Calculations with r2SCAN in the unnamed plane-wave code provide the Poisson's ratio, shear modulus and basal-plane Drude plasma energy of 8 crystals that contain gold, which are given in the table below.

```json
[
  {"crystal": "CuAuSn2", "structure": "P-3m1", "Poisson's ratio": 0.3398, "shear modulus (GPa)": 32.1, "basal-plane Drude plasma energy (eV)": 8.3},
  {"crystal": "AuPdSnSb", "structure": "P3m1", "Poisson's ratio": 0.3674, "shear modulus (GPa)": 29.0, "basal-plane Drude plasma energy (eV)": 6.8},
  {"crystal": "AgAuSn2", "structure": "P-3m1", "Poisson's ratio": 0.3675, "shear modulus (GPa)": 20.8, "basal-plane Drude plasma energy (eV)": 7.6},
  {"crystal": "AuRu", "structure": "WC type", "Poisson's ratio": 0.3857, "shear modulus (GPa)": 56.8, "basal-plane Drude plasma energy (eV)": 6.3},
  {"crystal": "In2CuAu", "structure": "P-3m1", "Poisson's ratio": 0.4019, "shear modulus (GPa)": 17.8, "basal-plane Drude plasma energy (eV)": 8.4},
  {"crystal": "InAuPdSn", "structure": "P3m1", "Poisson's ratio": 0.4022, "shear modulus (GPa)": 21.1, "basal-plane Drude plasma energy (eV)": 7.7},
  {"crystal": "AlCuAu2", "structure": "I-4m2", "Poisson's ratio": 0.4240, "shear modulus (GPa)": 24.7, "basal-plane Drude plasma energy (eV)": 7.2},
  {"crystal": "Ag2AuSn", "structure": "P-6m2", "Poisson's ratio": 0.4537, "shear modulus (GPa)": 8.1, "basal-plane Drude plasma energy (eV)": 8.9}
]
```

The shear modulus and the basal-plane Drude plasma energy tend to move in opposite directions: where the shear modulus is higher, the basal-plane Drude plasma energy is usually lower. Not every pair follows this pattern. For CuAuSn2 the shear modulus is 32.1 GPa and for AgAuSn2 it is 20.8 GPa, so CuAuSn2 has the higher shear modulus, yet the basal-plane Drude plasma energy of CuAuSn2, 8.3 eV, is higher than the 7.6 eV of AgAuSn2. The basal-plane Drude plasma energy is highest for Ag2AuSn, at 8.9 eV, and lowest for AuRu, at 6.3 eV.